Volumes per atom across crystals that contain scandium

The table lists the volumes per atom of 6 crystals that contain scandium, calculated with LDA in VASP. Mean atomic masses come from the chemical formulas, not from the calculations.

<table>
<tr><th>crystal</th><th>volume per atom (Å³)</th><th>mean atomic mass (u)</th></tr>
<tr><td>Sc3BN4 (P3m1)</td><td>12.0</td><td>25.2</td></tr>
<tr><td>Sc3CoC4 (Immm)</td><td>10.6</td><td>30.2</td></tr>
<tr><td>Sc7GaN8 (Cmmm)</td><td>10.7</td><td>31.0</td></tr>
<tr><td>LaScAlInO6 (R3)</td><td>11.4</td><td>42.2</td></tr>
<tr><td>Sc2AsO (R-3m)</td><td>14.6</td><td>45.2</td></tr>
<tr><td>ScRu (CsCl type)</td><td>15.5</td><td>73.0</td></tr>
</table>

Of all entries, ScRu has the largest volume per atom, at 15.5 Å³, and Sc3CoC4 the smallest, at 10.6 Å³. Broadly, a higher mean atomic mass goes with a larger volume per atom in this set. Sc7GaN8 runs against this trend: its mean atomic mass is higher than that of Sc3BN4 (31.0 u against 25.2 u), yet its volume per atom, at 10.7 Å³, is smaller than the 12.0 Å³ of Sc3BN4.